# Electron affinity, minimum direct gap and ionisation energy of films with (0001) faces, calculated values

Calculated electron affinity, minimum direct gap and ionisation energy of 6 films with (0001) faces are collected in the table. All values were obtained with WC in SIESTA 5.4.2. The calculations start from structures previously relaxed with PBE.

| crystal | crystal structure | film | electron affinity (eV) | minimum direct gap (eV) | ionisation energy (eV) |
|---|---|---|---|---|---|
| Rb3As(0001) | P6_3/mmc | 5.4 Å | 0.6 | 0.477 | 0.88 |
| AlGaO3(0001) | R-3 | 4.5 Å | 3.2 | 2.820 | 6.01 |
| Si3N4(0001) | P6_3/m | 5.9 Å | 3.9 | 2.200 | 6.08 |
| Ge3N4(0001) | P6_3/m | 6.2 Å | 5.2 | 0.944 | 6.11 |
| GaInO3(0001) | R-3 | 14.3 Å | 4.6 | 1.533 | 6.15 |
| ZnSnO3(0001) | R-3 | 14.3 Å | 5.1 | 1.701 | 6.76 |

Where the electron affinity is larger, the ionisation energy is usually higher too. Ge3N4(0001) departs from this trend. Its electron affinity is larger than that of GaInO3(0001) (5.2 eV against 4.6 eV), yet its ionisation energy is lower (6.11 eV against 6.15 eV).